Here 8 films with (111) faces are compared by their mean nearest-neighbour distance, work function and surface energy, each value calculated with r2SCAN as implemented in VASP 6.6.1.

```
crystal,crystal structure,film,mean nearest-neighbour distance (Å),work function (eV),surface energy (J/m²)
Ni2Si(111),antifluorite,12.1 Å,2.2522,4.53,1.510
FeCo3(111),Cu3Au type,4.0 Å,2.4061,4.83,2.399
Ni3Sn(111),Cu3Au type,6.4 Å,2.5325,4.71,1.508
Cu3Ag(111),Cu3Au type,8.6 Å,2.5690,4.71,1.252
Al3Cu(111),Cu3Au type,4.5 Å,2.7115,4.32,0.893
YGa3(111),Cu3Au type,14.6 Å,2.9167,4.04,0.916
InAg3(111),Cu3Au type,4.8 Å,2.9585,4.32,0.654
ThTl3(111),Cu3Au type,8.2 Å,3.2791,3.79,0.756
```

The mean nearest-neighbour distance ranges from 2.2522 Å for Ni2Si(111) up to 3.2791 Å for ThTl3(111). Surface energy and mean nearest-neighbour distance tend to move in opposite directions here, a higher surface energy mostly coming with a smaller mean nearest-neighbour distance. FeCo3(111) runs against this trend. Its surface energy is higher than that of Ni2Si(111) (2.399 J/m² against 1.510 J/m²), yet its mean nearest-neighbour distance is larger (2.4061 Å against 2.2522 Å).